We report the volumes per atom of 13 crystals that contain erbium, calculated at the PBE level with VASP. Mean atomic mass is derived from composition, not from the calculations.

```
crystal,volume per atom (Å³),mean atomic mass (u)
Er3Co3Bi4 (I-43d),22.6,151.4
ErNiPb (Pnma),20.9,144.4
Er4MnSb2 (I4/m),27.1,138.2
ErCr6Pb6 (Cmmm),21.4,132.5
Er9V4B (Cmcm),23.6,122.9
Er4Ga12Ni (Im-3m),18.4,92.0
Er3Mn6Ge2 (Im-3m),16.8,88.8
Er4Ga16Co3 (P4/mmm),17.4,85.3
ErZr2NbNi8 (R3m),14.0,76.0
ErTi2Fe3Ge3 (Ima2),14.9,72.0
PrEr3Fe14Si6 (P6/mmm),14.3,66.4
ErNi2B2 (C2/c),11.9,61.3
ErZr2V3Si6 (Immm),16.1,55.9
```

- Across the set, volume per atom spans 11.9 Å³ (ErNi2B2) to 27.1 Å³ (Er4MnSb2).
- Where the volume per atom is larger, the mean atomic mass is usually higher too.
- For Er9V4B and ErNiPb, the trend is reversed: 23.6 Å³ against 20.9 Å³ in volume per atom, but 122.9 u against 144.4 u in mean atomic mass, so the mean atomic mass of Er9V4B is lower.

With PBE, calculated volumes tend to be slightly too large, which makes densities slightly too low. No conclusion on whether these crystals can be made follows from the calculations, and some have never been made.